**Crystals that contain zinc: calculated band gap, formation energy and bulk modulus**

The following values of band gap, formation energy and bulk modulus for 10 crystals that contain zinc are calculated, not measured. The calculations used PBEsol as implemented in the unnamed plane-wave code. Unlike the other columns, the mean atomic mass is fixed by the formula and was not calculated.

| crystal | structure | mean atomic mass (u) | band gap (eV) | formation energy (eV/atom) | bulk modulus (GPa) |
|---|---|---|---|---|---|
| Zr2TiZn3N6 | P31m | 42.54 | 1.7 | -0.98 | 191 |
| MgZnCu2O4 | Pmmm | 35.10 | 0.0 | -1.28 | 187 |
| ZnO | wurtzite | 40.69 | 0.7 | -1.47 | 145 |
| ZrZn4As2P2 | P4/mmm | 62.73 | 0.0 | -0.27 | 85 |
| YZn2 | cubic Laves | 73.22 | 0.0 | -0.36 | 78 |
| Mg2ZnHgS4 | I-42m | 55.35 | 1.7 | -0.96 | 63 |
| ZnCdHg4Se6 | Cm | 121.16 | 0.0 | -0.34 | 53 |
| ZnSnBiP | I2_12_12_1 | 106.01 | 0.0 | 0.02 | 53 |
| ZnGeSb2 | I-42d | 95.38 | 0.0 | 0.03 | 52 |
| Zn3Hg3Te4Se2 | P3m1 | 122.19 | 0.0 | -0.28 | 47 |

The bulk modulus ranges from 47 GPa for Zn3Hg3Te4Se2 to 191 GPa for Zr2TiZn3N6. Where the bulk modulus is higher, the mean atomic mass is usually lower, although the relation is not strict. Compare ZnCdHg4Se6 and ZnGeSb2: the bulk modulus is higher for ZnCdHg4Se6 (53 GPa as opposed to 52 GPa), yet the mean atomic mass of ZnCdHg4Se6 is higher, at 121.16 u against 95.38 u. Among the 3 crystals that contain mercury, the bulk modulus averages 54 GPa. Among the remaining crystals it averages 113 GPa. Not all of these crystals need be possible to make. Calculations like these do not decide that, and some exist only on paper.